The following table summarises the band gap and bulk modulus of 9 crystals of two elements, each calculated with revPBE as implemented in the unnamed plane-wave code.

| crystal | structure | band gap (eV) | bulk modulus (GPa) |
|---|---|---|---|
| Li2Se | antifluorite | 3.12 | 31 |
| ZnF2 | rutile | 3.62 | 78 |
| CoAl | CsCl type | 0.00 | 171 |
| LiI | rock salt | 4.20 | 17 |
| CoSb3 | skutterudite | 0.12 | 80 |
| MgB2 | AlB2 type | 0.00 | 138 |
| K2O | antifluorite | 1.70 | 23 |
| SiO2 | P4_12_12 | 5.62 | 18 |
| Rb2S | antifluorite | 2.07 | 13 |

Looking down the table, one sees that the bulk modulus mostly runs opposite to the band gap: crystals with a larger band gap usually have a lower bulk modulus. ZnF2 is an exception to this trend: its band gap is larger than that of K2O (3.62 eV against 1.70 eV), yet its bulk modulus is higher (78 GPa against 23 GPa).